Computed band gap, mean nearest-neighbour distance and formation energy: crystals with the zinc-blende structure

Below are band gap, mean nearest-neighbour distance and formation energy of 6 crystals with the zinc-blende structure. All values were calculated with rVV10 in VASP 6.6.1.

| crystal | band gap (eV) | mean nearest-neighbour distance (Å) | formation energy (eV/atom) |
|---|---|---|---|
| ZnS | 1.77 | 2.364 | −0.9176 |
| GeS | 0.00 | 2.646 | −0.1126 |
| InN | 0.00 | 2.199 | 0.0323 |
| AlN | 3.44 | 1.911 | −1.5183 |
| AlSb | 1.03 | 2.712 | −0.1750 |
| BN | 4.66 | 1.575 | −1.2571 |

Crystals with a larger mean nearest-neighbour distance mostly have a smaller band gap. Compare AlSb and InN: the mean nearest-neighbour distance is larger for AlSb (2.712 Å, against 2.199 Å), but the band gap is larger (1.03 eV, against 0.00 eV). The mean nearest-neighbour distance is largest for AlSb, at 2.712 Å, and smallest for BN, at 1.575 Å.